# Computed mean nearest-neighbour distance, elastic constant C44 and elastic constant C11 for crystals of space group I4/mmm that contain sulfur

r2SCAN calculations performed in the unnamed code provide the mean nearest-neighbour distance, elastic constant C44 and elastic constant C11 of the 6 crystals of space group I4/mmm that contain sulfur collected here.

```
crystal  mean nearest-neighbour distance (Å)  C44 (GPa)  C11 (GPa)
SrCu2S2                                 2.54       17.2      152.3
Cu2PbS2                                 2.54       16.2      136.2
BaCu2S2                                 2.57       27.8      140.0
La3TeS2                                 2.95       18.9      115.0
La3Te2S                                 3.00       17.6       99.0
LiAgS                                   2.37        0.0       48.2
```

Elastic constant C44 and mean nearest-neighbour distance are positively correlated in this set: crystals whose elastic constant C44 is higher mostly have a larger mean nearest-neighbour distance. The trend does not hold for BaCu2S2 and La3Te2S. Although the elastic constant C44 of BaCu2S2, 27.8 GPa, is higher than that of La3Te2S, 17.6 GPa, the mean nearest-neighbour distance of BaCu2S2 (2.57 Å) is smaller than that of La3Te2S (3.00 Å). La3Te2S and LiAgS mark the two ends of the mean nearest-neighbour distance range, at 3.00 Å and 2.37 Å respectively.